## Crystals that contain cadmium compared by density and mean nearest-neighbour distance

Below are 12 crystals that contain cadmium with their density and mean nearest-neighbour distance, as calculated using SevenNet with SevenNet-l3i5. Mean atomic masses were derived from the formulas, not obtained from the calculations.

```
crystal         structure  density (g/cm³)  mean atomic mass (u)  mean nearest-neighbour distance (Å)
Zn3CdO4                Pm            5.739                 46.57                                 2.02
MgZn2CdO4              Cm            5.117                 41.43                                 2.02
MgCd2O3                Cm            5.362                 49.52                                 2.09
CdO           zinc blende            6.223                 64.20                                 2.23
CdSiP2              P-4m2            3.864                 50.61                                 2.36
CaCdO2             P4/nmm            5.514                 46.12                                 2.37
CdHgO2             P4/nmm            9.968                 86.25                                 2.39
Cd2Ge2Bi2AsP           C2            6.144                111.74                                 2.57
Cd2CoNiSb8            P-1            7.379                109.71                                 2.60
ZnCd5Te3Se3            Cm            5.400                103.93                                 2.70
Zn2CdHg3Te6            Cm            6.492                134.21                                 2.77
Hf4CdPd              C2/m           12.437                155.47                                 2.95
```

The highest density in the table belongs to Hf4CdPd (12.437 g/cm³), the lowest to CdSiP2 (3.864 g/cm³). Where density is higher, mean atomic mass is usually higher too.

Against the tendency, CaCdO2 shows a higher density than CdSiP2 (5.514 g/cm³ vs. 3.864 g/cm³), while its mean atomic mass is lower (46.12 u vs. 50.61 u). Volume per atom explains the result: 21.75 Å³ for CdSiP2 against 13.89 Å³ for CaCdO2. This more than offsets the heavier atoms of CdSiP2 and makes it the less dense crystal. MgCd2O3 and ZnCd5Te3Se3 have nearly the same density (5.362 g/cm³ and 5.400 g/cm³) but clearly different mean atomic masses (49.52 u and 103.93 u).